Crystals that contain magnesium and their calculated refractive index at 589 nm with excitons and energy of the first bright exciton

Calculated values of the refractive index at 589 nm with excitons and energy of the first bright exciton are reported for 9 crystals that contain magnesium. VASP was used throughout, with G0W0+BSE as the method. The crystal structures had been relaxed beforehand with r2SCAN. Unlike the other columns, the mean atomic mass is determined by the composition alone and was not calculated.

| crystal | structure | refractive index at 589 nm, with excitons | mean atomic mass (u) | first bright exciton (eV) |
|---|---|---|---|---|
| MgTiO3 | R3c | 2.11 | 24 | 5.15 |
| MgV2O6 | C2/m | 2.07 | 25 | 2.94 |
| MgTa2O6 | C2/m | 1.99 | 54 | 5.27 |
| Ca2MgO3 | P-3m1 | 1.87 | 25 | 6.34 |
| MgO | rock salt | 1.75 | 20 | 7.34 |
| MgO | R-3m | 1.69 | 20 | 6.18 |
| CaMgC2O6 | R-3 | 1.68 | 18 | 6.91 |
| MgO | P4_2/mnm | 1.67 | 20 | 5.32 |
| MgF2 | rutile | 1.38 | 21 | 10.12 |

Among the crystals considered, MgF2 has the highest energy of the first bright exciton, at 10.12 eV, while the lowest energy of the first bright exciton, 2.94 eV, is obtained for MgV2O6. A tendency for the energy of the first bright exciton to be lower in crystals whose refractive index at 589 nm with excitons is higher can be seen in the table. An exception is found for MgO (rock salt) and MgO (P4_2/mnm). The refractive index at 589 nm with excitons of MgO (rock salt) is higher (1.75 against 1.67), yet its energy of the first bright exciton is higher (7.34 eV against 5.32 eV).